### Volume per atom and density computed for crystals of two elements

Calculations with LDA in CP2K give the volume per atom and density of the 16 crystals of two elements shown in the table. Note on the columns: the mean atomic mass is obtained from the formula, not from the calculations.

| crystal | structure | mean atomic mass (u) | volume per atom (Å³) | density (g/cm³) |
|---|---|---|---|---|
| AlP | wurtzite | 29 | 20.01 | 2.405 |
| Al4Cu | Ccce | 34 | 16.12 | 3.533 |
| ScN | zinc blende | 29 | 13.85 | 3.535 |
| TiAl3 | Cu3Au type | 32 | 14.81 | 3.611 |
| Sc2O3 | Pbcn | 28 | 10.83 | 4.228 |
| PSe | P-3m1 | 55 | 18.98 | 4.810 |
| SiSe2 | CdI2 type | 62 | 20.79 | 4.953 |
| YN | P6_3/mmc | 51 | 16.32 | 5.234 |
| CdBr2 | R-3m | 91 | 27.45 | 5.489 |
| GaTe | R3m | 99 | 29.23 | 5.606 |
| Ge3Sb4 | P31c | 101 | 29.76 | 5.619 |
| ZrO2 | fluorite | 41 | 10.57 | 6.452 |
| ZnSb | Pbca | 94 | 23.28 | 6.674 |
| In4O3 | P2_1/m | 72 | 16.35 | 7.362 |
| ZrIn | P4/nmm | 103 | 21.78 | 7.853 |
| NiSn | Pnma | 89 | 15.78 | 9.333 |

The largest volume per atom in the table belongs to Ge3Sb4, with 29.76 Å³. The smallest belongs to ZrO2, with 10.57 Å³. The mean atomic mass and the volume per atom tend to rise together: where the mean atomic mass is higher, the volume per atom is usually larger too.

Compare NiSn and AlP: the mean atomic mass is 89 u for NiSn and 29 u for AlP, so NiSn has the higher mean atomic mass. Its volume per atom, however, is smaller: 15.78 Å³ against 20.01 Å³. For the 3 entries that contain oxygen, the volume per atom averages 12.58 Å³. For all other entries it averages 20.63 Å³.

Volumes calculated with LDA are usually slightly smaller than measured ones, so the densities come out slightly too high.